**Computed bulk modulus and lattice parameter c for crystals of space group Cmc2_1 that contain selenium**

I computed the bulk modulus and lattice parameter c of 6 crystals of space group Cmc2_1 that contain selenium at the PBEsol level with VASP, and the table below summarizes the values.

```
crystal	bulk modulus (GPa)	c (Å)
CdHg2Se3	51	7.0878
Mg2CdSeS2	56	6.6475
Mg3Se2S	51	6.6535
Mg3TeSe2	44	6.9788
Cs2Se3	12	8.0370
CdHg2SeS2	57	6.8816
```

Crystals with a higher bulk modulus tend to have a smaller lattice parameter c, although the trend is not without exceptions. For CdHg2Se3 and Mg3TeSe2, the trend is reversed: CdHg2Se3 has the higher bulk modulus of the two (51 GPa and 44 GPa), but the lattice parameter c of CdHg2Se3 (7.0878 Å) is larger than that of Mg3TeSe2 (6.9788 Å).